Results for crystals that contain thorium: Young's modulus, longitudinal speed of sound and Debye temperature

Every value in the table below is a calculated one: the unnamed code was used with PBEsol to obtain the Young's modulus, longitudinal speed of sound and Debye temperature of 10 crystals that contain thorium.

\begin{tabular}{lrrrr}
\hline
crystal & structure & Young's modulus (GPa) & longitudinal speed of sound (km/s) & elastic Debye temperature (K) \\
\hline
ThRu3B2 & P6/mmm & 285.3 & 5.83 & 430.49 \\
ThNi2Si2 & I4/mmm & 207.3 & 5.59 & 404.93 \\
ThAs2 & P4/nmm & 118.6 & 4.21 & 260.80 \\
ThPt2 & cubic Laves & 203.2 & 4.07 & 257.70 \\
Th2BrN2Cl & P2\_1/m & 112.0 & 4.01 & 279.27 \\
Th2SiGe & Pmc2\_1 & 103.4 & 3.95 & 231.39 \\
Th3Al2 & P4/mbm & 95.2 & 3.57 & 221.41 \\
Th2BiN2 & I4/mmm & 103.9 & 3.55 & 233.55 \\
Th8CdCu3 & P422 & 84.8 & 3.22 & 187.18 \\
Th2Pd & I4/mcm & 66.2 & 3.18 & 158.87 \\
\hline
\end{tabular}

Of all the crystals in the table, ThRu3B2 has the highest Debye temperature, at 430.49 K, and Th2Pd the lowest Debye temperature, at 158.87 K. A higher Debye temperature and a higher Young's modulus tend to go together in these crystals, even if not every crystal fits the pattern. Look at Th2BrN2Cl and ThPt2 to see that the rule is not strict: Th2BrN2Cl has a higher Debye temperature (279.27 K against 257.70 K), but a lower Young's modulus (112.0 GPa against 203.2 GPa).